Below are 8 films with (001) faces with their ionisation energy, electron affinity, band gap and mean nearest-neighbour distance. All values were calculated with PBEsol using the unnamed plane-wave code.

```
crystal      crystal structure                   film  ionisation energy (eV)  electron affinity (eV)  band gap (eV)  mean nearest-neighbour distance (Å)
Sr3SiO(001)               Pnma                  7.0 Å                    1.98                     1.8          0.175                                2.572
AgIO4(001)              I4_1/a                  5.8 Å                    6.98                     6.8          0.206                                1.885
RuS2(001)                 Pa-3                  8.4 Å                    5.04                     4.2          0.800                                2.208
NaMgAs(001)             P4/nmm                 14.2 Å                    3.02                     2.0          1.048                                2.823
GdGaO3(001)               C2/m                 17.3 Å                    5.34                     3.6          1.706                                1.951
TiO2(001)                    –  9 Å, O at the surface                    6.64                     4.0          2.642                                1.837
GdScO3(001)               Pnma                  5.4 Å                    5.74                     2.9          2.831                                2.061
GaCl2(001)                Pnna                  4.7 Å                    6.90                     2.9          3.999                                2.292
```

The highest ionisation energy in the table belongs to AgIO4(001) (6.98 eV), the lowest to Sr3SiO(001) (1.98 eV). Where the ionisation energy is higher, the mean nearest-neighbour distance is mostly smaller. The tendency fails for GaCl2(001) and GdGaO3(001). Although GaCl2(001) has the higher ionisation energy (6.90 eV against 5.34 eV), its mean nearest-neighbour distance is larger (2.292 Å against 1.951 Å). The ionisation energy hardly separates AgIO4(001) (6.98 eV) from GaCl2(001) (6.90 eV). Their mean nearest-neighbour distance does: 1.885 Å against 2.292 Å.